In this table you will find 14 crystals that contain germanium. I computed their volume per atom, formation energy and density with SevenNet-l3i5, running SevenNet. Unlike the other values, the mean atomic mass follows from the chemical formula and not from the calculations.

| crystal | structure | mean atomic mass (u) | volume per atom (Å³) | formation energy (eV/atom) | density (g/cm³) |
|---|---|---|---|---|---|
| GeSn2C | Cm | 81 | 22.15 | 0.552 | 6.036 |
| SiGe | Iba2 | 50 | 20.05 | 0.155 | 4.171 |
| Ge3Sn | Pmn2_1 | 84 | 26.66 | 0.022 | 5.240 |
| SiGe4 | C2/m | 64 | 22.98 | 0.000 | 4.604 |
| Ge2As2Te4S | Cm | 93 | 27.94 | -0.037 | 5.531 |
| Ge2TeSe | R-3m | 88 | 24.99 | -0.141 | 5.844 |
| Ge2TeS | Cm | 76 | 25.03 | -0.148 | 5.057 |
| GeSnS2 | P4/mmm | 64 | 22.70 | -0.284 | 4.672 |
| V3Ge | Pm-3n | 56 | 13.53 | -0.342 | 6.916 |
| NiPdPt2Ge4 | Pm | 106 | 16.03 | -0.447 | 10.953 |
| Sc2GeS4 | I-4m2 | 42 | 20.69 | -1.341 | 3.333 |
| Na2GeO3 | Cmc2_1 | 28 | 14.41 | -1.800 | 3.199 |
| SiGe3O8 | C2/m | 31 | 9.25 | -1.845 | 5.595 |
| Li2GeO3 | Cmc2_1 | 22 | 11.10 | -1.976 | 3.355 |

As a rough rule, the larger the volume per atom, the higher the formation energy, with some exceptions. Compare Ge2TeS and SiGe. The volume per atom is 25.03 Å³ for Ge2TeS and 20.05 Å³ for SiGe, the formation energy -0.148 eV/atom and 0.155 eV/atom. Here the crystal with the larger volume per atom has the lower formation energy, contrary to the trend. Among the 3 crystals that contain oxygen, the formation energy averages -1.874 eV/atom. Among the others it averages -0.183 eV/atom.